Below are outward shift of the neighbours and density of states near the Fermi level of 12 point defects in crystals that contain oxygen. All values were calculated in Quantum ESPRESSO 7.5 with PBEsol.

| crystal | crystal structure | defect | mean outward shift of neighbours (Å) | DOS within 0.4 eV of the Fermi level (states/eV per atom) |
|---|---|---|---|---|
| InAuO2 | R-3m | O vacancy, cell of 27 atoms | -0.27 | 0.02 |
| CaCuO2 | P4/mmm | Cu vacancy, cell of 31 atoms | 0.11 | 0.20 |
| HfTi2NbO8 | Pmmm | O vacancy (next to 1 Nb and 2 Ti), cell of 35 atoms | -0.09 | 0.29 |
| TaNb2VO8 | Cmm2 | Nb vacancy (site 2 of 2), cell of 23 atoms | 0.17 | 0.30 |
| TiRuO4 | P-42_1m | O vacancy (next to 1 Ru and 2 Ti), cell of 23 atoms | 0.24 | 0.43 |
| Ba2LiOsO6 | Fm-3m | Li-on-Os antisite, cell of 40 atoms | 0.17 | 0.45 |
| LaYCuO4 | I4mm | La vacancy, cell of 34 atoms | 0.10 | 0.49 |
| IrO2 | Cmmm | O vacancy (site 2 of 2), +1% biaxial strain in the (110) plane, cell of 23 atoms | -0.06 | 0.49 |
| Ba3ZrRu2O9 | P6_3/mmc | Ru vacancy, cell of 29 atoms | 0.10 | 0.53 |
| TiRu3O8 | R-3 | O vacancy (next to 2 Ru and 1 Ti), cell of 23 atoms | 0.08 | 0.68 |
| Co2GeO4 | spinel | Co-on-Ge antisite, cell of 28 atoms | 0.07 | 0.75 |
| Zr3O | P6_322 | Zr vacancy, cell of 23 atoms | 0.11 | 0.77 |

The outward shift of the neighbours ranges from -0.27 Å for the O vacancy in InAuO2 to 0.24 Å for the O vacancy in TiRuO4. No clear link between outward shift of the neighbours and density of states near the Fermi level appears in these data.